Crystals of space group P-3m1: density of states near the Fermi level, Drude plasma energy and c-axis product of resistivity and mean free path

What follows is a table of 9 crystals of space group P-3m1 together with their density of states near the Fermi level, Drude plasma energy and c-axis product of resistivity and mean free path. The values are not measured but calculated, using r2SCAN as implemented in the unnamed code.

| crystal | DOS within 0.2 eV of the Fermi level (states/eV per atom) | Drude plasma energy (eV) | c-axis product of resistivity and mean free path (×10⁻¹⁶ Ω m²) |
|---|---|---|---|
| IrRu | 0.82 | 8.10 | 5.79 |
| In3Rh2 | 0.62 | 5.58 | 12.37 |
| Hf2TaC3 | 0.21 | 5.27 | 15.40 |
| Zr3C2N | 0.17 | 5.17 | 25.84 |
| NbAl2Ru3 | 0.43 | 3.83 | 17.06 |
| Hf2TiC3 | 0.13 | 3.72 | 24.87 |
| ZrHf2C3 | 0.12 | 3.54 | 28.96 |
| Zr2HfC3 | 0.13 | 3.37 | 31.43 |
| Y3Sb2S | 0.28 | 3.36 | 52.29 |

Comparing the c-axis product of resistivity and mean free path with the density of states near the Fermi level, one finds that a larger c-axis product of resistivity and mean free path goes with a lower density of states near the Fermi level in most of the table. Compare Y3Sb2S and Hf2TiC3. Although the c-axis product of resistivity and mean free path of Y3Sb2S is larger (52.29 ×10⁻¹⁶ Ω m² against 24.87 ×10⁻¹⁶ Ω m²), its density of states near the Fermi level (0.28 states/eV per atom) is higher than the 0.13 states/eV per atom of Hf2TiC3.